### A survey of point defects in crystals that contain silicon by calculated maximum gap near the Fermi level and maximum atomic spin moment

For 11 point defects in crystals that contain silicon, the maximum gap near the Fermi level and maximum atomic spin moment listed here were calculated with HSEsol, using the unnamed plane-wave code. Before these calculations, the structures were relaxed with another method, r2SCAN.

```
crystal    crystal structure                                      defect  max. gap near the Fermi level (eV)  max. spin moment of an atom (μB)
Si2GeO6                   C2           Cu interstitial, cell of 37 atoms                                 1.9                             0.250
ZrHfSi2O8              I-4m2  Si vacancy (site 2 of 2), cell of 35 atoms                                 3.5                             0.873
BeSiN2                Pna2_1                  Bi-doped, cell of 64 atoms                                 2.6                             0.196
YScSi2O7                  C2           Li interstitial, cell of 34 atoms                                 6.2                             0.445
SiGeSnN4              P2_1/m                                     16.7% B                                 1.8                             0.464
Ti2SiGeO8               Immm                Ti vacancy, cell of 35 atoms                                 1.7                             0.705
Si3N4                 P6_3/m   N vacancy (site 2 of 2), cell of 41 atoms                                 3.2                             0.051
ScInSi2O7                 C2           In interstitial, cell of 34 atoms                                 2.0                             0.075
Si5GeN8                  I-4                                      10% In                                 3.8                             0.098
TiSiC2                    Cm                   P-doped, cell of 40 atoms                                 0.7                             0.113
Si4SnC5                I-4m2   C vacancy (site 1 of 3), cell of 49 atoms                                 1.3                             0.071
```

Between P-doped TiSiC2 and the Li interstitial in YScSi2O7 lies the full spread in maximum gap near the Fermi level, from 0.7 eV to 6.2 eV. Here the maximum gap near the Fermi level and the maximum atomic spin moment appear to vary independently of each other.